Surface energy and mean nearest-neighbour distance for a set of films with (010) faces that contain germanium

For 8 films with (010) faces that contain germanium, the surface energy and mean nearest-neighbour distance were calculated with PBEsol, using VASP, and are given below.

| crystal | crystal structure | film | surface energy (J/m²) | mean nearest-neighbour distance (Å) |
|---|---|---|---|---|
| Ca2AgGe(010) | Amm2 | 3.9 Å | 0.7 | 2.7749 |
| GeSnO4(010) | Cmmm | 13.1 Å | 1.1 | 1.9330 |
| GeSn2N4(010) | P2_1/m | 6.6 Å | 1.6 | 1.8871 |
| NiPdGe2(010) | Pmc2_1 | 12.0 Å | 1.7 | 2.3966 |
| ZnGeN2(010) | Pna2_1 | 9.6 Å | 1.8 | 1.8623 |
| Ni2SiGe(010) | P2_1/m | 6.8 Å | 1.9 | 2.2692 |
| Ta2Si3Ge(010) | Amm2 | 4.6 Å | 2.1 | 2.5569 |
| VWSi3Ge(010) | Amm2 | 4.5 Å | 2.1 | 2.4855 |

Of the crystals in the table, 3 contain silicon. Their surface energy averaged 2.0 J/m², whereas the others averaged 1.4 J/m². Within this table, no clear connection was found between the mean nearest-neighbour distance of a crystal and its surface energy.